What follows is a table of work function and density of states near the Fermi level for 9 films that contain zirconium, all of it calculated with r2SCAN in GPAW. I used crystal structures that had already been relaxed with PBEsol.

| crystal | crystal structure | film | work function (eV) | DOS within 0.2 eV of the Fermi level (states/eV per atom) |
|---|---|---|---|---|
| ZrCuSiAs(100) | P4/nmm | 9.1 Å | 4.55 | 0.4 |
| ZrHfSi2(010) | Pmc2_1 | 15.7 Å | 3.90 | 0.5 |
| ZrHf(111) | – | 10 Å, Hf at the surface | 4.48 | 1.5 |
| ZrVWC2(11-20) | R3m | 6.2 Å | 3.52 | 0.7 |
| ZrRuAs(10-10) | P-62m | 22.7 Å | 3.71 | 0.6 |
| ZrHf2WC4(010) | C2/m | 8.0 Å | 3.36 | 0.3 |
| ZrTiCo2(110) | – | 8 Å, Zr at the surface | 3.53 | 0.7 |
| Zr5Be3Ga2B5(11-20) | – | 8 Å, Ga at the surface | 4.51 | 0.4 |
| ZrB12(001) | Fm-3m | 3.7 Å | 6.06 | 0.4 |

The densities of states near the Fermi level range from 0.3 states/eV per atom for ZrHf2WC4(010) up to 1.5 states/eV per atom for ZrHf(111). There is no obvious pattern connecting the work function with the density of states near the Fermi level in this set.